## A look at crystals that contain bromine through their formation energy, mean nearest-neighbour distance and band gap

Using the unnamed code and the LDA method, we computed the formation energy, mean nearest-neighbour distance and band gap for 8 crystals that contain bromine, and the table gathers them in one place.

```
crystal              formation energy (eV/atom)  mean nearest-neighbour distance (Å)  band gap (eV)
Cu2Ag2PBr (P4mm)                        -0.0065                                 2.44            0.0
Ba2Br2O (Ibam)                          -2.7605                                 2.77            2.9
Zn2AsBr (R3m)                           -0.3864                                 2.40            0.0
Cs2Nb2I3Br3 (Amm2)                      -1.3035                                 2.86            0.7
Cs2Pb2Br3Cl3 (Pmmm)                     -1.5787                                 3.03            1.2
Ru2PS2Br (P2_1)                         -0.6063                                 2.25            0.0
Rb2TeBr6 (Fm-3m)                        -1.3431                                 2.90            1.6
Zr2HfWBr12 (R-3m)                       -1.1744                                 2.53            0.0
```

The formation energy and the band gap are broadly linked in an inverse way, in that crystals with a higher formation energy mostly show a smaller band gap. One exception is Rb2TeBr6. Its formation energy of -1.3431 eV/atom is higher than the -1.5787 eV/atom of Cs2Pb2Br3Cl3, but its band gap, at 1.6 eV, is larger than that of Cs2Pb2Br3Cl3, at 1.2 eV. Band gaps calculated with LDA are usually smaller than measured ones.